Using VASP 6.6.1 and the LAK method, we computed the minimum direct gaps for 16 crystals that contain magnesium, and the table gathers them in one place. The atomic positions and cell shapes come from an earlier relaxation with PBEsol, a different method from the one used for the values themselves. The mean atomic mass was not computed in the calculations but derived from the formula.

| crystal | minimum direct gap (eV) | mean atomic mass (u) |
|---|---|---|
| MgSnB2O6 (R-3) | 4.94 | 26.1 |
| Mg3ZnO4 (Pm-3m) | 4.59 | 25.3 |
| Mg3ZnO4 (Cmmm) | 4.46 | 25.3 |
| Lu2MgO4 (I4/mmm) | 4.21 | 62.6 |
| MgSc2O4 (I4/mmm) | 3.69 | 25.5 |
| SrMgHfTiO6 (Pmm2) | 3.47 | 43.4 |
| CaMgSO (R3m) | 3.17 | 28.1 |
| MgZnTe2 (P-4m2) | 2.39 | 86.2 |
| MgZn5Te6 (R3) | 2.16 | 93.1 |
| Mg4Cd3Se3S4 (R3m) | 2.12 | 57.1 |
| NaMgAs (P4/nmm) | 2.05 | 40.7 |
| Mg3Cd4Te6Se (Cm) | 2.04 | 97.7 |
| MgZn3O4 (Cm) | 2.02 | 35.6 |
| MgZn5O6 (R3) | 1.88 | 37.3 |
| MgHgSe2 (P3m1) | 0.89 | 95.7 |
| MgHg5Se3S3 (Pm) | 0.22 | 113.4 |

There is a general tendency in the table for a larger minimum direct gap to go along with a lower mean atomic mass. One exception is Lu2MgO4. Its minimum direct gap of 4.21 eV is larger than the 2.02 eV of MgZn3O4, but its mean atomic mass, at 62.6 u, is higher than that of MgZn3O4, at 35.6 u. Likewise, when MgZnTe2 is compared with MgZn5O6, the minimum direct gap is larger for MgZnTe2 (2.39 eV, against 1.88 eV for MgZn5O6), but the mean atomic mass of MgZnTe2 is higher than that of MgZn5O6, with 86.2 u against 37.3 u.